We calculated the work function and density of states near the Fermi level of 7 films with (0001) faces with RPBE, using VASP, and list them in the table. The crystal structures had been relaxed beforehand with a different method, PBE.

```
crystal      crystal structure                    film  work function (eV)  DOS within 0.2 eV of the Fermi level (states/eV per atom)
Ir(0001)                   hcp                  20.0 Å                5.42                                                      1.364
GaRu3(0001)           P6_3/mmc                   8.7 Å                4.54                                                      1.325
Ni3S2(0001)                R32                   7.1 Å                5.15                                                      1.143
NbSi2(0001)             P6_422                  11.0 Å                3.96                                                      0.790
CuWSi(0001)                  –  9 Å, Cu at the surface                4.70                                                      0.719
WSiSn(0001)                  –  9 Å, Sn at the surface                3.49                                                      0.712
WSiAs(0001)                  –  9 Å, As at the surface                4.04                                                      0.624
```

Crystals with a larger work function tend to have a higher density of states near the Fermi level as well. Ni3S2(0001) and GaRu3(0001) provide a counterexample. The work function of Ni3S2(0001) is larger (5.15 eV against 4.54 eV), but the density of states near the Fermi level of Ni3S2(0001) is lower (1.143 states/eV per atom against 1.325 states/eV per atom).